**Calculated mean nearest-neighbour distance, density and density of states near the Fermi level, crystals of space group P-6m2**

The following table holds mean nearest-neighbour distance, density and density of states near the Fermi level of 8 crystals of space group P-6m2, as computed with PBE in VASP.

| crystal | mean nearest-neighbour distance (Å) | density (g/cm³) | DOS within 0.2 eV of the Fermi level (states/eV per atom) |
|---|---|---|---|
| Ti4AlInC2 | 2.33 | 5.079 | 0.329 |
| Cr4AlGaC2 | 2.14 | 6.139 | 0.843 |
| NbAlMoC | 2.31 | 6.721 | 0.439 |
| RuMoN2 | 2.14 | 9.114 | 0.838 |
| Mn6GaBi | 2.53 | 9.282 | 0.904 |
| Cr3Co3Bi2 | 2.47 | 10.169 | 1.062 |
| InCu3AuBi | 2.66 | 10.474 | 0.313 |
| Ta6GaSn | 2.88 | 14.361 | 1.190 |

For the density, Ta6GaSn leads the table with 14.361 g/cm³, and Ti4AlInC2 comes last with 5.079 g/cm³. We see a general tendency for a larger mean nearest-neighbour distance to go with a higher density. Ti4AlInC2 and RuMoN2 do not fit the tendency. With the larger mean nearest-neighbour distance (2.33 Å against 2.14 Å), Ti4AlInC2 still has the lower density (5.079 g/cm³ against 9.114 g/cm³). We split the table: 3 crystals contain carbon and average 5.980 g/cm³ for the density, the remaining ones 10.680 g/cm³. The calculations say nothing about whether all these crystals can be made. Some exist only on paper.